### Electron affinity, ionisation energy and minimum direct gap computed for a set of films that contain oxygen

For 13 films that contain oxygen, the electron affinity, ionisation energy and minimum direct gap were calculated with LDA in GPAW and are given in the table. The structures were not relaxed with the method used here but with PBE.

| crystal | crystal structure | film | electron affinity (eV) | ionisation energy (eV) | minimum direct gap (eV) |
|---|---|---|---|---|---|
| AlGaO3(0001) | R-3 | 8.9 Å | 3.5 | 6.891 | 3.4 |
| Zr2SeO3(010) | – | 10 Å, Se at the surface | 5.0 | 6.719 | 1.9 |
| SiO2(0001) | P3_221 | 7.4 Å | 5.3 | 8.705 | 3.5 |
| ZrHfO4(010) | P2_1/m | 3.6 Å | 3.0 | 6.577 | 3.7 |
| Pb2O3(010) | P2_1/c | 11.5 Å | 4.5 | 5.264 | 0.8 |
| HfGeO4(100) | I-4m2 | 7.7 Å | 4.5 | 7.016 | 2.8 |
| SnO2(001) | rutile | 4.9 Å | 6.1 | 6.319 | 0.4 |
| MgTi2O5(001) | Cmcm | 10.1 Å | 4.5 | 6.490 | 2.4 |
| ZnO(10-10) | wurtzite | 5.7 Å | 5.0 | 6.277 | 1.3 |
| Li2SO4(100) | P2_1/c | 8.1 Å | 1.7 | 7.459 | 5.8 |
| TiO2(10-11) | P3_121 | 7.8 Å | 5.0 | 8.182 | 3.3 |
| CO2(100) | P4_12_12 | 4.1 Å | 3.3 | 7.934 | 4.7 |
| MgZnO2(10-10) | R-3m | 3.5 Å | 4.6 | 5.975 | 1.4 |

As a tendency, the ionisation energy increases with the minimum direct gap. ZrHfO4(010) and HfGeO4(100) are one exception to this tendency: ZrHfO4(010) has the larger minimum direct gap (3.7 eV against 2.8 eV), yet its ionisation energy is lower (6.577 eV against 7.016 eV).